I ran LDA calculations in GPAW for 12 crystals of space group P4/mmm, and the table gives the resulting density of states near the Fermi level and formation energy. The mean atomic mass did not need a calculation and simply followed from the chemical formula.

```
crystal	mean atomic mass (u)	DOS within 0.2 eV of the Fermi level (states/eV per atom)	formation energy (eV/atom)
TiMnPb2O6	61.32	0.1	-2.1193
Mg2PbBiBr3	100.64	0.1	-0.9333
CaCuO2	33.91	0.2	-2.0790
Sr2LaNbO6	50.30	0.2	-2.9970
ZrTaCN	74.55	0.3	-1.3757
La2AlRuO6	50.19	0.3	-3.0240
NiSi	43.39	0.4	-0.3701
SrNbTeO2	68.02	0.4	-1.9460
Al4CoRh	44.96	0.4	-0.5832
Al4CoPt	60.32	0.5	-0.5504
TiCu	55.71	1.0	-0.0753
V3W	84.17	1.4	-0.0390
```

The lowest formation energy belonged to La2AlRuO6 (-3.0240 eV/atom) and the highest formation energy to V3W (-0.0390 eV/atom). Crystals with a higher density of states near the Fermi level mostly had a higher formation energy as well. One exception was La2AlRuO6: its density of states near the Fermi level was higher than that of Mg2PbBiBr3 (0.3 states/eV per atom against 0.1 states/eV per atom), yet its formation energy was lower (-3.0240 eV/atom against -0.9333 eV/atom).

These results said nothing about whether each crystal can actually be made. Some of them exist only on paper.